# Films that contain phosphorus and their minimum direct gap, electron affinity, surface energy and mean nearest-neighbour distance

So what we're looking at is minimum direct gap, electron affinity, surface energy and mean nearest-neighbour distance for 6 films that contain phosphorus, all calculated with r2SCAN in GPAW 26.7.0.

| crystal | crystal structure | film | minimum direct gap (eV) | electron affinity (eV) | surface energy (J/m²) | mean nearest-neighbour distance (Å) |
|---|---|---|---|---|---|---|
| InP(11-20) | wurtzite | 4.1 Å | 2.293 | 3.52 | 0.6 | 2.4842 |
| B3AsP2(11-20) | P3m1 | 6.5 Å | 0.998 | 4.97 | 1.8 | 1.9347 |
| Al2PN(11-20) | P3m1 | 5.2 Å | 2.047 | 3.70 | 0.8 | 1.9611 |
| Al2BAsP2(100) | I-4m2 | 3.6 Å | 1.899 | 3.45 | 0.6 | 2.1066 |
| Sr3P4(010) | Fdd2 | 8.6 Å | 1.274 | 2.00 | 0.6 | 2.5870 |
| AlGeP(11-20) | P3m1 | 9.8 Å | 0.657 | 4.67 | 1.1 | 2.3616 |

There's a tendency here in the other direction. Where the mean nearest-neighbour distance is larger, the electron affinity is usually smaller. If you compare InP(11-20) with Al2BAsP2(100), it goes against the trend. InP(11-20) has the larger mean nearest-neighbour distance (2.4842 Å against 2.1066 Å), and still its electron affinity (3.52 eV) is larger than that of Al2BAsP2(100) (3.45 eV). For mean nearest-neighbour distance, the two ends are Sr3P4(010) at 2.5870 Å and B3AsP2(11-20) at 1.9347 Å.